Results for crystals that contain lithium: maximum atomic spin moment, formation energy, band gap on the k-point mesh and volume per atom

For 9 crystals that contain lithium I calculated the maximum atomic spin moment, formation energy, band gap on the k-point mesh and volume per atom with PBE+U, using VASP, and the following table sets out the results. Gaps under 0.1 eV are given as zero.

| crystal | max. spin moment of an atom (μB) | formation energy (eV/atom) | gap on the k-point mesh (eV) | volume per atom (Å³) |
|---|---|---|---|---|
| Sr2LiCo3O6 (Fmmm) | 1.56 | -1.977 | 0.9 | 12.56 |
| Li2CoAg4O4 (P4_2/nmc) | 2.71 | -0.841 | 0.0 | 12.69 |
| Li2Gd2Fe5Cu3 (Pmmm) | 7.11 | 0.078 | 0.0 | 15.11 |
| LiFeAg2F6 (P2_1/c) | 4.42 | -2.202 | 2.2 | 12.63 |
| LiMn3F7 (C2/c) | 4.67 | -2.883 | 2.5 | 13.43 |
| LiZrFeO4 (Imma) | 4.27 | -2.729 | 2.3 | 12.08 |
| Na2Li6CrO6 (P6_3cm) | 1.96 | -2.021 | 2.4 | 10.99 |
| K3LiFe2F9 (P4/mmm) | 4.15 | -2.861 | 0.0 | 14.56 |
| LiCoCuO2 (Pnma) | 2.63 | -1.351 | 1.0 | 10.46 |

Where the volume per atom is larger, the maximum atomic spin moment is mostly larger as well. Not every pair fits. For Sr2LiCo3O6 and LiCoCuO2 the volume per atom is 12.56 Å³ and 10.46 Å³, the maximum atomic spin moment 1.56 μB and 2.63 μB, so Sr2LiCo3O6 has the smaller maximum atomic spin moment in spite of its larger volume per atom.